Table of work function and mean nearest-neighbour distance for films that contain molybdenum

The table below gives the work function and mean nearest-neighbour distance of 14 films that contain molybdenum, calculated with PBEsol in GPAW 26.7.0.

| crystal | crystal structure | film | work function (eV) | mean nearest-neighbour distance (Å) |
|---|---|---|---|---|
| KAgMo2C2(11-20) | P-6m2 | 7.8 Å | 2.921 | 2.22 |
| TaMo(100) | Cmmm | 11.2 Å | 3.993 | 2.68 |
| FeMoSi2(001) | P2_1 | 4.7 Å | 4.015 | 2.40 |
| MoSi2(110) | I4/mmm | 9.0 Å | 4.265 | 2.54 |
| Mo2Si3Ge(010) | Amm2 | 6.8 Å | 4.267 | 2.56 |
| MoN(11-20) | WC type | 10.0 Å | 4.357 | 2.12 |
| MoB(001) | Cmcm | 7.7 Å | 4.365 | 2.03 |
| Ta3Co2Mo(110) | Fmm2 | 8.5 Å | 4.439 | 2.48 |
| TaNbMoP3(10-10) | – | 10 Å, Mo at the surface | 4.537 | 2.45 |
| MoP(11-20) | WC type | 8.0 Å | 4.592 | 2.40 |
| W3Mo(010) | Immm | 4.5 Å | 4.647 | 2.58 |
| MnMo(010) | Cmmm | 8.5 Å | 4.717 | 2.54 |
| WMo(001) | Imma | 17.8 Å | 4.791 | 2.68 |
| WMoO4(010) | Cmmm | 14.0 Å | 5.322 | 1.94 |

If we sort the table by work function, WMoO4(010) comes out on top with 5.322 eV and KAgMo2C2(11-20) at the bottom with 2.921 eV. Sorting the table by work function does not put the mean nearest-neighbour distance in any recognisable order. With 4.365 eV and 4.439 eV, MoB(001) and Ta3Co2Mo(110) are almost equal in work function, yet the mean nearest-neighbour distance is 2.03 Å for MoB(001) and 2.48 Å for Ta3Co2Mo(110).